## Crystals of space group P6/mmm: calculated densities

The following table gives calculated values of densities for 12 crystals of space group P6/mmm. The calculations were carried out in the unnamed code at the RPBE level. The mean atomic mass is included for comparison. It follows from the formula and is not an outcome of the calculations.

| crystal | mean atomic mass (u) | density (g/cm³) |
|---|---|---|
| W | 183.8 | 18.21 |
| Lu | 175.0 | 9.53 |
| Te | 127.6 | 7.10 |
| Cd | 112.4 | 7.37 |
| Ag | 107.9 | 9.37 |
| Ru | 101.1 | 11.71 |
| Co | 58.9 | 8.61 |
| Ni | 58.7 | 8.56 |
| Fe | 55.8 | 7.39 |
| Al | 27.0 | 2.56 |
| B | 10.8 | 2.64 |
| Be | 9.0 | 1.80 |

The density of W, 18.21 g/cm³, is the highest in the set, whereas that of Be, 1.80 g/cm³, is the lowest. The density and the mean atomic mass broadly rise together: crystals whose density is higher usually also have a higher mean atomic mass. Not all crystals follow the trend, as Co and Te show. The density is higher for Co (8.61 g/cm³ versus 7.10 g/cm³), but the mean atomic mass of Co, 58.9 u, is lower than that of Te, 127.6 u. Even with its heavier atoms, Te ends up less dense than Co. The volume per atom of Te is 29.85 Å³, compared with 11.36 Å³ for Co, and as density equals mean atomic mass divided by volume per atom, this explains the difference. A second departure from this tendency appears for Ru and Cd: although Ru has the higher density (11.71 g/cm³ against 7.37 g/cm³), its mean atomic mass of 101.1 u is lower than the 112.4 u found for Cd. For Cd, the mean atomic mass is higher than for Ru, yet the density is lower. The reason lies in the volume per atom: 25.34 Å³ for Cd against 14.33 Å³ for Ru. Because density is the mean atomic mass divided by this volume, the roomier packing decides the comparison.